The table lists the minimum direct gap and mean nearest-neighbour distance of 14 crystals that contain germanium, calculated with GFN1-xTB in tblite 0.8.0.

| crystal | minimum direct gap (eV) | mean nearest-neighbour distance (Å) |
|---|---|---|
| Si9Ge3N16 (P1) | 3.973 | 1.772 |
| Si2GeN4 (P2_1/m) | 3.884 | 1.774 |
| Si2GeN4 (Cc) | 3.680 | 1.780 |
| SiGeC14 (Imm2) | 3.148 | 1.597 |
| GeC (P6_3mc) | 3.018 | 2.004 |
| Ge5PbC6 (P3m1) | 1.846 | 2.005 |
| GeC4 (R3m) | 1.363 | 1.635 |
| TiSi4GeN8 (Pm) | 1.287 | 1.762 |
| SiGe4 (C2/m) | 0.660 | 2.479 |
| Si5GeC2 (Pmm2) | 0.650 | 2.154 |
| SiGe (Pmc2_1) | 0.442 | 2.445 |
| Si2Ge (C2/c) | 0.430 | 2.433 |
| SiGe (Pmm2) | 0.282 | 2.453 |
| Si8GeC (Imm2) | 0.181 | 2.308 |

The mean nearest-neighbour distance mostly falls as the minimum direct gap rises: a larger minimum direct gap tends to mean a smaller mean nearest-neighbour distance. Exceptions exist. For Si2GeN4 (Cc), the minimum direct gap is 3.680 eV and the mean nearest-neighbour distance 1.780 Å, for GeC4 they are 1.363 eV and 1.635 Å, so the minimum direct gap of Si2GeN4 (Cc) is larger while its mean nearest-neighbour distance is larger. For the 4 crystals that contain nitrogen, the mean minimum direct gap is 3.206 eV. For the rest it is 1.202 eV.